Density and lattice parameter a of crystals of the NiAs type

The table below lists density and lattice parameter a for 14 crystals of the NiAs type. These are calculated values, obtained with PBEsol using SIESTA 5.4.2. The average atomic mass is just a consequence of the composition, so it is not an output of the calculations.

```
crystal,density (g/cm³),mean atomic mass (u),a (Å)
CdTe,7.39,120.00,4.267
LaAs,5.98,106.92,4.263
NiS,5.94,45.38,3.403
BaPt,9.42,166.21,5.037
VN,6.35,32.47,2.727
AlCu,4.92,45.26,3.842
TiSb,6.50,84.81,4.000
NbCu,8.14,78.23,3.968
GeSn,6.58,95.67,3.969
AlSb,5.29,74.37,4.111
NiSb,8.75,90.23,3.943
TiSi,3.84,37.98,3.376
ZrGe,6.50,81.93,3.776
LaTe,6.55,133.25,4.399
```

On the whole, the mean atomic mass rises along with the lattice parameter a: where the lattice parameter a is larger, the mean atomic mass is usually higher too. AlSb and NiSb are a case where the trend breaks. Although AlSb has the larger lattice parameter a, at 4.111 Å versus 3.943 Å, its mean atomic mass is lower, at 74.37 u versus 90.23 u. Of all the entries, BaPt comes out with the largest lattice parameter a (5.037 Å) and VN with the smallest (2.727 Å).